## Mean nearest-neighbour distance, maximum zone-centre phonon frequency without LO shift and minimum optical phonon frequency of crystals that contain cobalt

The table lists the mean nearest-neighbour distance, maximum zone-centre phonon frequency without LO shift and minimum optical phonon frequency of 7 crystals that contain cobalt, calculated with SevenNet-l3i5 in SevenNet.

| crystal | structure | mean nearest-neighbour distance (Å) | max. phonon at Γ, no LO shift (cm⁻¹) | min. optical phonon at Γ (cm⁻¹) |
|---|---|---|---|---|
| Co7Ru | P4/mmm | 2.49 | 270 | 120.1 |
| Co3PtSiGe3 | Pm | 2.35 | 326 | 85.7 |
| CoNiPtRu3 | P4mm | 2.57 | 253 | 65.8 |
| ZnCoTeO | R3m | 2.07 | 333 | 37.8 |
| Al3Co | P4_2/mnm | 2.35 | 427 | 33.3 |
| Al7Co4Rh | Pmmm | 2.42 | 424 | -38.9 |
| Al2Co | Cmmm | 2.49 | 470 | -96.0 |

On the whole, the maximum zone-centre phonon frequency without LO shift is lower where the minimum optical phonon frequency is higher. Against this tendency, Co7Ru has a higher minimum optical phonon frequency than CoNiPtRu3 (120.1 cm⁻¹ against 65.8 cm⁻¹) and still a higher maximum zone-centre phonon frequency without LO shift (270 cm⁻¹ against 253 cm⁻¹). A mean maximum zone-centre phonon frequency without LO shift of 440 cm⁻¹ is found for the 3 crystals that contain aluminium, and one of 296 cm⁻¹ for the others. Imaginary phonon frequencies appear in this table with a minus sign. Any such value indicates that the structure, as given, is not stable.